Here we compare 10 films with (11-20) faces. For each, the table gives the band gap and ionisation energy. These were calculated with HSE06@PBE, using GPAW 26.7.0. Structure relaxation was done separately, with PBE.

```
crystal,crystal structure,film,band gap (eV),ionisation energy (eV)
K2PdC2(11-20),P-3m1,5.2 Å,1.81,2.491
Li3P(11-20),P6_3/mmc,6.3 Å,1.64,4.537
Pb3Se2S(11-20),P-3m1,8.7 Å,1.83,5.191
Mg2PBr(11-20),R3m,12.7 Å,1.73,5.602
AlGa2As3(11-20),P3m1,4.1 Å,2.39,5.762
ZnCdTe2(11-20),R3m,4.5 Å,2.82,5.920
Cd3SeS2(11-20),P3m1,6.4 Å,2.46,6.449
ZnCdHgS3(11-20),P3m1,6.1 Å,2.46,6.555
CdZnS2(11-20),R3m,4.0 Å,3.40,6.856
CsRbF2(11-20),R-3m,4.2 Å,6.32,7.118
```

The largest band gap in the table is that of CsRbF2(11-20). The smallest is that of Li3P(11-20). A higher ionisation energy usually means a larger band gap in this table. The link is a tendency, not an exact one. ZnCdHgS3(11-20) and ZnCdTe2(11-20) do not fit the tendency. ZnCdHgS3(11-20) has a higher ionisation energy (6.555 eV, against 5.920 eV for ZnCdTe2(11-20)). Its band gap is smaller all the same (2.46 eV, against 2.82 eV).